**Calculated surface energy, electron affinity, ionisation energy and band gap of films that contain scandium**

Every value in the table below is a calculated one: CP2K 2026.2 was used with PBE to obtain the surface energy, electron affinity, ionisation energy and band gap of 14 films that contain scandium.

```
crystal,crystal structure,film,surface energy (J/m²),electron affinity (eV),ionisation energy (eV),band gap (eV)
Y2ScNbO7(010),Cm,9.6 Å,1.172,1.850,5.6,3.720
ScAlGaN3(010),Imm2,8.8 Å,0.933,2.612,4.6,1.964
YSc4N5(001),I4/m,9.2 Å,1.066,3.249,3.4,0.185
YScN2(110),P4/mmm,4.7 Å,0.898,2.415,2.8,0.407
ScTlS2(11-20),P6_3/mmc,3.8 Å,0.333,3.283,5.9,2.575
ScAlO3(001),Pnma,7.5 Å,1.622,2.928,6.6,3.631
ScAlN2(11-20),R-3m,6.1 Å,2.370,2.742,4.0,1.306
Sc2SeC(11-20),P3m1,7.6 Å,0.600,2.532,3.8,1.241
Sc5InN6(010),Cmmm,13.7 Å,1.155,3.530,3.9,0.390
Sc2AlN3(001),Immm,18.3 Å,2.582,2.641,3.3,0.695
Sc2AlInN4(11-20),P3m1,3.5 Å,1.266,2.676,4.5,1.822
ScCuS2(11-20),P3m1,5.6 Å,0.678,3.954,4.9,0.984
Sc3AlIn2N6(100),C2/m,13.5 Å,0.748,2.377,3.9,1.516
CuScO2(11-20),P6_3/mmc,4.9 Å,1.083,2.244,4.2,1.960
```

- The band gap follows the ionisation energy fairly well here. In most pairs of crystals, the one with the higher ionisation energy also has the larger band gap.
- One exception is worth pointing out: ScCuS2(11-20) has a higher ionisation energy than Sc3AlIn2N6(100) (4.9 eV against 3.9 eV), but its band gap is smaller, 0.984 eV compared with 1.516 eV.
- YSc4N5(001) and YScN2(110) likewise do not follow this pattern. With 3.4 eV, YSc4N5(001) has a higher ionisation energy than YScN2(110), which has 2.8 eV, but the band gap of YSc4N5(001) (0.185 eV) is smaller than that of YScN2(110) (0.407 eV).
- The band gap is largest for Y2ScNbO7(010) (3.720 eV) and smallest for YSc4N5(001) (0.185 eV).
- The mean band gap is 3.104 eV for the 3 crystals that contain oxygen and 1.190 eV for all other crystals in the table.